Exercise: comparing maximum zone-centre phonon frequency without LO shift, formation energy, mean nearest-neighbour distance and minimum optical phonon frequency across crystals that contain lanthanum

The table below lists the maximum zone-centre phonon frequency without LO shift, formation energy, mean nearest-neighbour distance and minimum optical phonon frequency of 8 crystals that contain lanthanum, all calculated with MACE-MPA-0 in MACE 0.3.16.

| crystal | structure | max. phonon at Γ, no LO shift (cm⁻¹) | formation energy (eV/atom) | mean nearest-neighbour distance (Å) | min. optical phonon at Γ (cm⁻¹) |
|---|---|---|---|---|---|
| La3GaN4 | Pm-3m | 269 | -0.82 | 2.579 | -296.23 |
| Li2LaGa | Heusler | 303 | -0.27 | 2.975 | 101.83 |
| La4Te3O3 | P2/m | 337 | -2.28 | 2.638 | -149.41 |
| LaInCu2Te2O2 | P4mm | 406 | -1.28 | 2.478 | 22.75 |
| La2PtSnO6 | R-3 | 526 | -2.26 | 2.161 | -70.25 |
| LaLuO3 | P2_1/m | 529 | -3.65 | 2.251 | 72.75 |
| LaY2AlO6 | Pmn2_1 | 637 | -3.33 | 1.999 | 46.17 |
| La2GaRuO6 | P4/mmm | 682 | -2.44 | 2.114 | -68.48 |

If we order the crystals by formation energy, the maximum zone-centre phonon frequency without LO shift mostly falls along the list. Check La2GaRuO6 and LaLuO3 for yourself. La2GaRuO6 has the higher formation energy (-2.44 eV/atom, against -3.65 eV/atom for LaLuO3), yet its maximum zone-centre phonon frequency without LO shift (682 cm⁻¹) is higher than that of LaLuO3 (529 cm⁻¹). The formation energy ranges from -3.65 eV/atom for LaLuO3 up to -0.27 eV/atom for Li2LaGa. With formation energies of -2.28 eV/atom and -2.26 eV/atom, La4Te3O3 and La2PtSnO6 are close in formation energy, but their maximum zone-centre phonon frequencies without LO shift (337 cm⁻¹ and 526 cm⁻¹) are not. Averaged over the 3 crystals that contain gallium, the formation energy is -1.18 eV/atom, against -2.56 eV/atom for the remaining crystals.

A word on reading the table: the phonon frequencies shown as negative are imaginary frequencies. They show that this form of the structure is not stable.